Computed with HSE06+D3(BJ) (VASP): minimum direct gaps for 6 crystals of space group R-3m. Relaxation was done separately, with r2SCAN+D3(BJ). Only the mean atomic mass is not a calculated value. It follows from the formula.

| crystal | mean atomic mass (u) | minimum direct gap (eV) |
|---|---|---|
| ZrO2 | 41.07 | 5.7 |
| HfS2 | 80.87 | 2.9 |
| ZrS2 | 51.78 | 2.4 |
| In2S3 | 65.16 | 1.9 |
| ZrSe2 | 83.06 | 1.9 |
| ZnTe | 96.49 | 1.7 |

At 5.7 eV, the minimum direct gap of ZrO2 is the largest here. The minimum direct gap of ZnTe, 1.7 eV, is the smallest. Crystals with a larger minimum direct gap mostly have a lower mean atomic mass.

HfS2 breaks the pattern relative to ZrS2, with a larger minimum direct gap (2.9 eV vs 2.4 eV) but a higher mean atomic mass (80.87 u vs 51.78 u). In the series ZrO2 5.7 eV, ZrS2 2.4 eV, ZrSe2 1.9 eV, the minimum direct gap decreases with every step down the group.